## Computed band gap, ionisation energy and electron affinity of selected films with (100) faces

For 8 films with (100) faces, the band gap, ionisation energy and electron affinity were computed with revTPSS, using VASP 6.6.1. The results are given in the table. We took the structures as relaxed with PBE and did not relax them again.

```json
[
  {"crystal": "ZrTiO4(100)", "crystal structure": "P2_1", "film": "9.9 Å", "band gap (eV)": 2.68, "ionisation energy (eV)": 7.3, "electron affinity (eV)": 4.6},
  {"crystal": "CsAuBr3(100)", "crystal structure": "I4/mmm", "film": "11.9 Å", "band gap (eV)": 1.00, "ionisation energy (eV)": 6.2, "electron affinity (eV)": 5.2},
  {"crystal": "BaSrZrHfO6(100)", "crystal structure": "I-4", "film": "11.7 Å", "band gap (eV)": 3.74, "ionisation energy (eV)": 5.8, "electron affinity (eV)": 2.0},
  {"crystal": "GeSe2(100)", "crystal structure": "Fdd2", "film": "9.8 Å", "band gap (eV)": 1.29, "ionisation energy (eV)": 5.5, "electron affinity (eV)": 4.2},
  {"crystal": "Al5AsP4(100)", "crystal structure": "I-4", "film": "17.6 Å", "band gap (eV)": 0.61, "ionisation energy (eV)": 5.2, "electron affinity (eV)": 4.6},
  {"crystal": "AlInSbN3(100)", "crystal structure": "–", "film": "10 Å, Sb at the surface", "band gap (eV)": 1.87, "ionisation energy (eV)": 5.1, "electron affinity (eV)": 3.2},
  {"crystal": "Al2SbAs(100)", "crystal structure": "P-4m2", "film": "19.1 Å", "band gap (eV)": 0.63, "ionisation energy (eV)": 5.0, "electron affinity (eV)": 4.3},
  {"crystal": "Al3As2N(100)", "crystal structure": "I-4m2", "film": "9.4 Å", "band gap (eV)": 0.46, "ionisation energy (eV)": 4.7, "electron affinity (eV)": 4.3}
]
```

The band gap ranges from 0.46 eV for Al3As2N(100) to 3.74 eV for BaSrZrHfO6(100). Crystals with a larger band gap mostly have a higher ionisation energy as well, though this is a tendency and not a strict rule. AlInSbN3(100) and CsAuBr3(100) go against this trend. AlInSbN3(100) has the larger band gap of the two (1.87 eV against 1.00 eV), yet its ionisation energy (5.1 eV) is lower than that of CsAuBr3(100) (6.2 eV). If we separate out the 3 crystals that contain arsenic, their mean band gap comes to 0.57 eV, against 2.12 eV for the rest.